**Table of work function and surface energy for films that contain titanium**

The values in this table are work function and surface energy for 13 films that contain titanium, calculated in VASP at the PBEsol level.

```
crystal         crystal structure    film  work function (eV)  surface energy (J/m²)
Ti3CN2(010)                  Immm   8.5 Å                3.23                   1.56
TiSiGe(001)                  C2/c   8.6 Å                3.89                   1.92
TiTa2W2C5(110)             I4/mmm   6.6 Å                3.93                   1.68
Hf3TiC4(110)               P4/mmm   6.8 Å                4.06                   1.93
Ti2VMoN2(100)                Imm2   8.0 Å                3.65                   2.10
HfTiN2(11-20)               P-6m2   8.9 Å                3.95                   2.26
TiNbC2(10-10)                R-3m   4.5 Å                4.17                   4.27
TiTaRu2(110)              Heusler   8.8 Å                4.64                   2.46
Ti2NbN3(10-10)              P-3m1  10.4 Å                3.94                   2.77
TiVO4(010)                     Pc   9.1 Å                5.51                   0.71
TiTaSi2(010)               Pmc2_1  14.9 Å                4.24                   2.74
Ti2SiGe(11-20)              P-6m2   3.5 Å                4.48                   1.60
TiGe2(100)                   Fddd   7.5 Å                4.07                   1.81
```

The surface energy does not say much about the work function here. The two do not follow any clear pattern. The work function is largest for TiVO4(010), with 5.51 eV, and smallest for Ti3CN2(010), with 3.23 eV.